## Worked example: maximum zone-centre phonon frequency without LO shift, elastic constant C11 and Young's modulus of crystals that contain aluminium

Here are 14 crystals that contain aluminium together with their maximum zone-centre phonon frequency without LO shift, elastic constant C11 and Young's modulus. These values are calculated, not measured: the method is PET-OMat-S, and the program is UPET 0.3.1. Unlike the other columns, the mean atomic mass was not calculated with the method above but worked out from the formula.

| crystal | max. phonon at Γ, no LO shift (cm⁻¹) | mean atomic mass (u) | C11 (GPa) | Young's modulus (GPa) |
|---|---|---|---|---|
| Ta3AlNi8 (R3m) | 407 | 86.61 | 336.12 | 224.5 |
| Al3CoCu2 (P4/mmm) | 367 | 44.50 | 157.27 | 135.5 |
| NbAl2Ru (I-4m2) | 348 | 61.98 | 206.93 | 124.3 |
| Ta6AlGa (Pm-3) | 282 | 147.80 | 228.45 | 121.8 |
| AlFeNiAg (F-43m) | 264 | 62.35 | 140.08 | 68.7 |
| Al6InSb7 (R3m) | 315 | 80.65 | 84.79 | 64.9 |
| YAlN2 (R3m) | 690 | 35.98 | 197.89 | 115.6 |
| Al5Co (R-3c) | 404 | 32.31 | 161.69 | 63.3 |
| Al5NiRh4 (P4/m) | 369 | 60.52 | 271.30 | 117.1 |
| AlSnAsSe (P4/mmm) | 178 | 74.90 | 110.04 | 92.1 |
| Cs3NbAl2Ge3 (P-62m) | 302 | 84.83 | 66.70 | 35.5 |
| Al2NiPt (Heusler) | 305 | 76.93 | 188.09 | 117.7 |
| AlW4S8 (F-43m) | 431 | 78.37 | 138.23 | 106.4 |
| Al3AgPtRh (P4mm) | 332 | 81.13 | 160.60 | 94.8 |

Of all the crystals listed, Ta3AlNi8 has the highest Young's modulus, 224.5 GPa, while Cs3NbAl2Ge3 has the lowest, 35.5 GPa. Comparing the columns, crystals with a higher elastic constant C11 mostly have a higher Young's modulus as well. A departure from this is found for YAlN2 and Al3CoCu2. Although the elastic constant C11 of YAlN2 is higher (197.89 GPa versus 157.27 GPa), its Young's modulus is lower (115.6 GPa versus 135.5 GPa). Al5Co and AlW4S8 also go against the tendency. The elastic constant C11 of Al5Co is higher (161.69 GPa versus 138.23 GPa), and still the Young's modulus of Al5Co, at 63.3 GPa, is lower than that of AlW4S8, at 106.4 GPa. Whether every crystal here can actually be made is not something these calculations show. Some of them are known only on paper.